# Table of defect formation energy and maximum shift of a host atom for point defects in crystals that contain fluorine

For 15 point defects in crystals that contain fluorine I ran SevenNet-l3i5 calculations in SevenNet to get the defect formation energy and maximum shift of a host atom. The values are in the table.

| crystal | crystal structure | defect | defect formation energy (eV) | max. shift of a host atom (Å) |
|---|---|---|---|---|
| KMgF3 | cubic perovskite | Li interstitial, cell of 41 atoms | 0.5 | 0.43 |
| AlGaF6 | R-3 | Ga interstitial, cell of 33 atoms | 3.4 | 0.24 |
| NaMgF3 | Pnma | F vacancy (3-fold site), cell of 39 atoms | 5.6 | 0.24 |
| CaCuF4 | I4/mcm | H interstitial, cell of 25 atoms | 0.2 | 1.10 |
| RbF | P6_3/mmc | F vacancy, cell of 31 atoms | 4.3 | 0.22 |
| Ta2O2F3 | C2/c | Ta vacancy, cell of 27 atoms | -0.1 | 0.50 |
| CaF2 | fluorite | F vacancy, cell of 47 atoms | 6.5 | 0.17 |
| Mg3NF3 | Pm-3m | N interstitial, cell of 29 atoms | 2.8 | 0.66 |
| Mg3CdF8 | Pmmm | F vacancy (site 2 of 4), cell of 35 atoms | 5.2 | 0.29 |
| Sr3CaHF7 | Amm2 | F vacancy (site 4 of 5), cell of 23 atoms | 6.1 | 0.23 |
| AlF3 | Cmcm | F vacancy (site 2 of 4), cell of 23 atoms | 6.8 | 0.11 |
| CsCaF3 | cubic perovskite | Cs vacancy, cell of 34 atoms | 4.6 | 0.12 |
| SrF2 | fluorite | Li interstitial, cell of 25 atoms | 1.6 | 0.18 |
| KAuF4 | I4/mcm | F interstitial, cell of 25 atoms | -0.2 | 0.46 |
| PaNa3F8 | I4/mmm | Pa interstitial, cell of 25 atoms | 1.1 | 0.62 |

Crystals with a larger maximum shift of a host atom mostly have a lower defect formation energy, though not in every case. Compare the F vacancy in Mg3CdF8 and the Li interstitial in SrF2. The maximum shift of a host atom of the F vacancy in Mg3CdF8 is larger (0.29 Å against 0.18 Å), and still its defect formation energy is higher (5.2 eV against 1.6 eV).

These are neutral defects, and their energies assume atoms are exchanged with the pure elements.